Crystals that contain strontium: elastic constant C44, minimum optical phonon frequency and Debye temperature

The table lists the elastic constant C44, minimum optical phonon frequency and Debye temperature of 11 crystals that contain strontium, calculated with PET-OMat-S in UPET.

```
crystal     structure  C44 (GPa)  min. optical phonon at Γ (cm⁻¹)  elastic Debye temperature (K)
Sr4GeBr4        P-43m       3.05                             46.4                         107.85
Sr2MgS3         P-3m1      36.00                             84.4                         338.32
Sr2CrFeSe6      Fm-3m       3.61                           -119.3                          99.14
SrSbH             R3m      21.07                             96.0                         200.37
Sr3Mn2O8         R-3m      28.75                            -69.7                         368.33
SrPd2O6         P-31m      35.18                            110.6                         346.74
SrTiCuH6        F-43m      30.10                            134.1                         383.92
SrZnO2         P4/mmm      32.17                           -112.4                         414.13
SrZrPd2As2        R3m      15.87                             43.8                         222.61
Sr2MnFeO6       Fm-3m      83.53                            -27.3                         558.93
Sr2NbAlO6      P4/mmm     105.17                             95.0                         639.27
```

At 639.27 K, the Debye temperature of Sr2NbAlO6 is the highest in the table. That of Sr2CrFeSe6, 99.14 K, is the lowest. There is a general tendency for the Debye temperature to increase with the elastic constant C44. Compare Sr2MgS3 with SrTiCuH6: the elastic constant C44 is 36.00 GPa and 30.10 GPa respectively, so Sr2MgS3 has the higher elastic constant C44, yet its Debye temperature is lower (338.32 K against 383.92 K). Splitting the table, the 5 crystals that contain oxygen average 465.48 K in Debye temperature, while the others average 225.37 K.

Where a phonon frequency is listed as negative, the frequency is in fact imaginary. It follows that the structure cannot be stable in this form.